### Results for crystals that contain selenium: volume per atom and density

For 10 crystals that contain selenium, volume per atom and density were calculated with PET-OMat-S in UPET. The table sums up what came out. The mean atomic mass in the table is not a calculated result. It follows directly from the formula.

```
crystal     structure  mean atomic mass (u)  volume per atom (Å³)  density (g/cm³)
Al2SeS         Pmn2_1                    41                  25.3             2.70
Mg2Zn2SeS3         P1                    44                  22.5             3.27
WSeO6          P6/mmm                    45                  14.3             5.19
Zn6SeS5         P-4m2                    53                  20.7             4.21
SiSe2          P3_221                    62                  26.5             3.88
BaLi2SnSe4    P-42_1m                    73                  30.7             3.96
Ba2AlAsSe6     P4/mmm                    85                  27.2             5.19
MgZn4Te4Se       Imm2                    88                  29.2             4.97
ZnPbSeS           R3m                    96                  26.7             5.97
SnPb4Se5         R-3m                   134                  29.6             7.54
```

For volume per atom, the range runs from 14.3 Å³ for WSeO6 up to 30.7 Å³ for BaLi2SnSe4. Sorting by mean atomic mass mostly sorts by volume per atom as well: crystals with a higher mean atomic mass generally show a larger volume per atom. Compare ZnPbSeS with BaLi2SnSe4: ZnPbSeS has the higher mean atomic mass, 96 u against 73 u, and still its volume per atom is smaller, 26.7 Å³ against 30.7 Å³. Likewise, WSeO6 has a higher mean atomic mass than Al2SeS (45 u against 41 u), but a volume per atom that is smaller (14.3 Å³ against 25.3 Å³).